## Ionisation energy, band gap and electron affinity across films that contain lanthanum

The numbers in this table are calculated, not measured: ionisation energy, band gap and electron affinity for 14 films that contain lanthanum, from PBE runs in CP2K. The structures used here were relaxed with PBEsol first.

```
crystal	crystal structure	film	ionisation energy (eV)	band gap (eV)	electron affinity (eV)
LaH3(110)	Fm-3m	9.7 Å	2.3	0.241	2.031
LaCuSeO(100)	P4/nmm	4.0 Å	4.0	1.212	2.760
La2SeO2(11-20)	P-3m1	8.1 Å	4.0	2.152	1.846
La3YO6(11-20)	P3m1	3.8 Å	4.1	2.777	1.313
LaB6(111)	Pm-3m	4.8 Å	4.1	0.162	3.987
LaY3O6(010)	Cm	3.7 Å	4.6	2.759	1.829
LaLuO3(001)	Pnma	11.6 Å	4.8	2.995	1.840
KLaTi2O6(100)	I-42m	5.5 Å	5.0	3.091	1.887
LaSbO4(010)	Pbcn	6.5 Å	5.2	2.620	2.621
LaScO3(001)	Pnma	11.3 Å	5.5	3.715	1.779
LaTaO4(001)	P2_1/c	3.8 Å	5.8	4.219	1.626
La2ScAlO6(11-20)	R-3	11.1 Å	5.9	3.747	2.192
LaNbSi2O8(100)	I-4m2	6.9 Å	7.3	2.519	4.774
LaTaSi2O8(100)	I-4m2	6.9 Å	7.3	3.188	4.129
```

Ionisation energy and band gap tend to go up together here: where the ionisation energy is higher, the band gap is mostly larger as well. Compare LaNbSi2O8(100) with KLaTi2O6(100): ionisation energy is 7.3 eV and 5.0 eV, band gap is 2.519 eV and 3.091 eV. So LaNbSi2O8(100) has the higher ionisation energy but the smaller band gap.